## Calculated mean nearest-neighbour distance and density for crystals of space group P4/mmm

The table gives mean nearest-neighbour distance and density of 11 crystals of space group P4/mmm. These are calculated values, obtained with AM05 in SIESTA 5.4.2. The calculations do not give the mean atomic mass. The formula fixes it. Caveat: a calculated result does not mean the crystal can be made. Some of these crystals exist only on paper.

| crystal | mean atomic mass (u) | mean nearest-neighbour distance (Å) | density (g/cm³) |
|---|---|---|---|
| Cs2PdCl4 | 73.43 | 2.644 | 3.4 |
| Mg2ZrSnO6 | 35.45 | 2.185 | 4.4 |
| LaTiSO2 | 50.17 | 2.220 | 5.6 |
| In2TeS | 97.32 | 2.973 | 6.1 |
| LaTiSeO2 | 59.55 | 2.270 | 6.2 |
| LaYN2 | 63.96 | 2.545 | 6.4 |
| Al4Ni3Ru | 48.13 | 2.497 | 6.6 |
| Al4Ni3Rh | 48.36 | 2.489 | 6.6 |
| Nb2CN | 52.96 | 2.207 | 8.2 |
| NiRu | 79.88 | 2.559 | 11.2 |
| AgPd | 107.15 | 2.781 | 11.4 |

In2TeS has the largest mean nearest-neighbour distance in the table, at 2.973 Å. Mg2ZrSnO6 has the smallest, at 2.185 Å. Sorting by mean nearest-neighbour distance roughly sorts by mean atomic mass too. A larger mean nearest-neighbour distance mostly means a higher mean atomic mass. Compare Al4Ni3Ru and Nb2CN. Mean nearest-neighbour distance: 2.497 Å and 2.207 Å. Mean atomic mass: 48.13 u and 52.96 u. So Al4Ni3Ru has the larger mean nearest-neighbour distance but the lower mean atomic mass.